## Crystals of space group P-6, with calculated density of states at the Fermi level and density of states near the Fermi level

Listed here are 6 crystals of space group P-6 together with their density of states at the Fermi level and density of states near the Fermi level. The values were computed with PBEsol in VASP.

```
crystal,DOS at the Fermi level (states/eV per atom),DOS within 0.2 eV of the Fermi level (states/eV per atom)
Hf3Co3SiGe2,0.723,0.7
Zr3Co3SiGe2,0.754,0.7
Ti3Co3SiGe2,0.824,0.8
Ba2CuTe3,1.345,0.9
Ba2CuSe3,1.460,0.9
Ba2CuS3,1.572,1.0
```

A higher density of states at the Fermi level mostly goes together with a higher density of states near the Fermi level in this table. The mean density of states near the Fermi level is 0.7 states/eV per atom among the 3 crystals that contain germanium and 0.9 states/eV per atom among the remainder. Calculations of this kind do not show whether all of these crystals can be made, and some of them exist only on paper.